Point defects in crystals that contain sodium and their calculated maximum gap near the Fermi level and maximum atomic spin moment

We consider 9 point defects in crystals that contain sodium. Their maximum gap near the Fermi level and maximum atomic spin moment, given in the table, are results of HSE06 calculations carried out in VASP 6.6.1. The geometries were not optimized anew: they had been relaxed beforehand with r2SCAN.

```
crystal    crystal structure                              defect  max. gap near the Fermi level (eV)  max. spin moment of an atom (μB)
NaHF2                 I4/mcm        Na vacancy, cell of 31 atoms                                 9.0                             0.101
NaHS                  P2_1/m        Na vacancy, cell of 35 atoms                                 4.3                             0.123
Na3CaYSe4              P-43m  Ca-on-Y antisite, cell of 36 atoms                                 3.2                             0.096
NaAgCl2                 P3m1                            11.1% Cd                                 2.0                             0.364
Na3AgS2                 Ibam  S-on-Ag antisite, cell of 24 atoms                                 2.0                             0.311
Na6BrClO2              Fm-3m        Br vacancy, cell of 39 atoms                                 2.0                             0.007
Na3BiO4                 P2/c          Sn-doped, cell of 32 atoms                                 1.8                             0.424
NaHO                       –                        25% P, sheet                                 1.6                             0.413
NaBeAs              P6_3/mmc          Fe-doped, cell of 24 atoms                                 1.3                             3.392
```

Among these crystals, the Na vacancy in NaHF2 has the largest maximum gap near the Fermi level and Fe-doped NaBeAs the smallest. In most cases, the crystals whose maximum atomic spin moment is larger are those whose maximum gap near the Fermi level is smaller. The tendency does not hold in every case. Compare the Na vacancy in NaHS and the Br vacancy in Na6BrClO2: the former has the larger maximum atomic spin moment (0.123 μB against 0.007 μB), but its maximum gap near the Fermi level is larger (4.3 eV against 2.0 eV). For the 3 crystals that contain hydrogen, the mean maximum gap near the Fermi level amounts to 5.0 eV, compared with 2.0 eV for the remainder of the table.